Calculated band gap and effective electron mass for 8 crystals that contain tin follow. Method: r2SCAN+rVV10, program: VASP. Before this step, each structure was relaxed with r2SCAN. The mean atomic mass column comes from the chemical formula, not from the calculations.

| crystal | structure | mean atomic mass (u) | band gap (eV) | electron mass (mₑ) |
|---|---|---|---|---|
| Hf2SnO6 | P-3m1 | 63.5 | 3.2 | 0.613 |
| SnPbO3 | cubic perovskite | 74.8 | 2.1 | 0.263 |
| Sr2HfSnO6 | I4/m | 56.8 | 4.9 | 0.389 |
| WSnO4 | P2_13 | 61.1 | 3.8 | 4.291 |
| Sr3ZrSn2O9 | Cmmm | 49.0 | 3.4 | 0.329 |
| Cd2Sn2AsP3 | C2 | 78.8 | 0.5 | 0.049 |
| GeSn3O8 | Pmmm | 46.4 | 1.5 | 0.211 |
| SiGe2SnO8 | Pmmm | 35.0 | 2.5 | 0.280 |

Effective electron mass and band gap tend to rise together: where effective electron mass is larger, band gap is usually larger. An exception: Hf2SnO6 has a larger effective electron mass than Sr2HfSnO6 (0.613 mₑ, 0.389 mₑ), while its band gap of 3.2 eV is smaller than the 4.9 eV of Sr2HfSnO6.